## Calculated maximum zone-centre phonon frequency without LO shift, longitudinal speed of sound, density and bulk modulus of crystals of two elements

In this section I turn to 12 crystals of two elements. Their maximum zone-centre phonon frequency without LO shift, longitudinal speed of sound, density and bulk modulus, as listed below, come from calculations with PET-MAD-S 1.6 that I carried out in UPET.

| crystal | structure | max. phonon at Γ, no LO shift (cm⁻¹) | longitudinal speed of sound (km/s) | density (g/cm³) | bulk modulus (GPa) |
|---|---|---|---|---|---|
| HgSe | wurtzite | 177.73 | 2.9 | 7.79 | 47 |
| Au3Pt | Cu3Au type | 145.91 | 3.1 | 19.03 | 137 |
| Ag3Pt | Pmmm | 167.89 | 3.4 | 12.85 | 110 |
| WAs2 | Pa-3 | 200.04 | 4.2 | 9.30 | 150 |
| Nb3Mo | Fm-3m | 202.52 | 4.3 | 8.90 | 126 |
| ZnSe | wurtzite | 208.12 | 4.3 | 5.26 | 60 |
| ScAg | CsCl type | 162.42 | 4.5 | 6.33 | 78 |
| WMo | Cmmm | 217.35 | 5.0 | 14.62 | 217 |
| Al2Pd | antifluorite | 273.33 | 5.5 | 5.14 | 116 |
| Ge3C | P3m1 | 619.73 | 5.6 | 5.60 | 94 |
| Si3Sn | Fmm2 | 462.67 | 5.7 | 3.40 | 68 |
| Al7Ru | Cmmm | 360.70 | 6.6 | 4.05 | 101 |

I find that longitudinal speed of sound and maximum zone-centre phonon frequency without LO shift tend to rise together: where the longitudinal speed of sound is higher, the maximum zone-centre phonon frequency without LO shift is usually higher as well. Consider ScAg and WAs2. The longitudinal speed of sound is 4.5 km/s for ScAg and 4.2 km/s for WAs2, so ScAg has the higher longitudinal speed of sound. Its maximum zone-centre phonon frequency without LO shift, however, is lower: 162.42 cm⁻¹, as against 200.04 cm⁻¹.